Collected here are 9 crystals of space group Cmce together with their volume per atom and maximum atomic spin moment, as calculated in VASP with PBE. The mean atomic mass needs no calculation of the crystal, since it follows from the formula alone.

```
crystal      volume per atom (Å³)  max. spin moment of an atom (μB)  mean atomic mass (u)
K3Mn2Tl                     39.82                              3.93                 71.92
La2Mn2Ni                    21.16                              2.89                 89.28
K2Fe2Co                     24.48                              2.76                 49.76
Li2VGaFe                    16.12                              2.00                 38.08
BaV4P4                      17.89                              1.77                 51.67
TiVPb3                      22.64                              1.09                144.08
CoSiSn2                     18.48                              0.00                 81.11
Ti2CoNi2As4                 14.49                              0.00                 63.53
VGa2NiMo                    14.49                              0.00                 69.01
```

The maximum atomic spin moment and the volume per atom largely go together: a larger maximum atomic spin moment usually comes with a larger volume per atom. Li2VGaFe and TiVPb3 provide a counterexample. The maximum atomic spin moment of Li2VGaFe is larger (2.00 μB against 1.09 μB), but the volume per atom of Li2VGaFe is smaller (16.12 Å³ against 22.64 Å³). Volumes from PBE tend to be slightly larger than measured ones, which makes the densities come out slightly too low.